# Results for films with (100) faces: surface energy and mean nearest-neighbour distance

Using VASP 6.6.1 at the PBE level, the surface energy and mean nearest-neighbour distance were computed for 19 films with (100) faces, and the table below reports them.

```
crystal          crystal structure    film  surface energy (J/m²)  mean nearest-neighbour distance (Å)
LaY3P4(100)                 I4/mmm   5.8 Å                   0.65                                2.779
TaNbTeC(100)                  Imm2   8.0 Å                   0.95                                2.313
TiNi4W(100)                   C2/m   3.9 Å                   2.45                                2.577
NiSi(100)                     Pnma   5.1 Å                   2.04                                2.280
Ti4NbN5(100)                  I4/m  10.2 Å                   1.68                                2.037
Pd2SiGe(100)                Pmn2_1   3.5 Å                   1.00                                2.355
HfO2(100)                     C2/m  18.9 Å                   1.58                                1.989
Ni3Sn(100)                    Pmmn   6.4 Å                   1.39                                2.569
MgF2(100)                   rutile   4.7 Å                   0.66                                1.934
KAg3Se2(100)                  C2/m  15.1 Å                   0.41                                2.796
TaPd3(100)                  I4/mmm   5.9 Å                   2.13                                2.696
WSiGe(100)                    Cmmm   7.0 Å                   1.86                                2.560
TaW(100)                      Cmmm   9.7 Å                   3.46                                2.719
CdHg4S5(100)                 I-4m2   8.5 Å                   0.19                                2.512
NiCu6(100)                    C2/m   8.4 Å                   1.49                                2.494
TaAs(100)                   I4_1md   5.2 Å                   2.27                                2.581
YSc2In2N5(100)                C2/m  19.0 Å                   2.00                                2.244
HfTiO4(100)                  I-4m2   7.8 Å                   0.64                                1.911
Al6Sb2AsP3(100)                 C2  18.4 Å                   0.61                                2.443
```

Among all entries, KAg3Se2(100) shows the largest mean nearest-neighbour distance and HfTiO4(100) the smallest mean nearest-neighbour distance, with values of 2.796 Å and 1.911 Å respectively. No clear connection between the mean nearest-neighbour distance and the surface energy can be seen in these results. A similar mean nearest-neighbour distance, 2.696 Å for TaPd3(100) and 2.719 Å for TaW(100), does not lead to a similar surface energy here: the values are 2.13 J/m² and 3.46 J/m².